For each of 15 crystals that contain germanium, the maximum zone-centre phonon frequency without LO shift, formation energy and longitudinal speed of sound were calculated with PET-MAD-S 1.6 in UPET 0.3.1 and entered in the table below.

| crystal | structure | max. phonon at Γ, no LO shift (cm⁻¹) | formation energy (eV/atom) | longitudinal speed of sound (km/s) |
|---|---|---|---|---|
| PtGe4 | Ccce | 212.20 | -0.0503 | 4.075 |
| Ge5Pb | P2_1 | 252.88 | 0.2517 | 3.555 |
| MgCu2GeSe4 | I-42m | 285.07 | -0.5829 | 4.242 |
| PdPtSiGe | Pmc2_1 | 340.80 | -0.5227 | 4.605 |
| Ru3SiGe4 | P3m1 | 380.35 | 0.0744 | 4.811 |
| Si4Ge5Sn | I-4 | 397.48 | 0.0291 | 5.438 |
| Si5Ge2Pb5 | Pmm2 | 411.95 | 0.3271 | 3.581 |
| Si10GeSn5 | P2 | 452.29 | 0.1329 | 5.431 |
| Si3Ge2Sn | Imm2 | 462.07 | 0.0807 | 5.474 |
| W10Si5Ge | Fmm2 | 464.30 | -0.1000 | 5.319 |
| Si7Ge3Sn2 | Cm | 480.38 | 0.1094 | 5.710 |
| Si4GePb | P3m1 | 483.96 | 0.2141 | 5.039 |
| Ge3C | Cm | 609.45 | 0.5050 | 5.786 |
| Si3Ge3N8 | R-3m | 912.80 | -0.5484 | 10.215 |
| Si3Ge3N8 | Cc | 986.85 | -0.7292 | 9.122 |

Of the crystals in the table, Si3Ge3N8 (R-3m) has the highest longitudinal speed of sound, at 10.215 km/s, and Ge5Pb the lowest, at 3.555 km/s. The longitudinal speed of sound and the maximum zone-centre phonon frequency without LO shift broadly go together: crystals whose longitudinal speed of sound is higher mostly have a higher maximum zone-centre phonon frequency without LO shift. An exception is PdPtSiGe: its longitudinal speed of sound is higher than that of Si5Ge2Pb5 (4.605 km/s against 3.581 km/s), yet its maximum zone-centre phonon frequency without LO shift is lower (340.80 cm⁻¹ against 411.95 cm⁻¹). A further exception is Si4Ge5Sn: its longitudinal speed of sound of 5.438 km/s is higher than the 5.039 km/s of Si4GePb, yet its maximum zone-centre phonon frequency without LO shift of 397.48 cm⁻¹ is lower than the 483.96 cm⁻¹ of Si4GePb. A mean longitudinal speed of sound of 4.058 km/s is found for the 3 crystals that contain lead, and of 5.852 km/s for the rest.